The table holds calculated maximum atomic spin moments of 13 crystals that contain vanadium. Method: PBE+U. Program: VASP 6.6.1. These calculations start from structures relaxed with another method, PBEsol. The mean atomic mass comes from the formula, not from the calculations.

```
crystal,max. spin moment of an atom (μB),mean atomic mass (u)
VSe (Cmcm),2.6,65.0
VAlO3 (Pnma),1.9,25.2
VAlO3 (R-3),1.9,25.2
MgV2O4 (spinel),1.9,27.2
VIn3O6 (R3),1.9,49.1
TiNbVWO8 (Pmmm),1.7,42.0
HfVS4 (P2_1/m),1.4,59.6
Zr3VO8 (Pm-3m),1.3,37.7
HfVO4 (I-4m2),1.2,48.9
TiVO4 (Cmmm),1.1,27.1
V3PbO8 (Cmmm),1.1,40.7
RbV2O5 (Pmmn),0.6,33.4
NaV2O5 (Pmmn),0.6,25.6
```

The mean atomic mass varies without clear relation to the maximum atomic spin moment.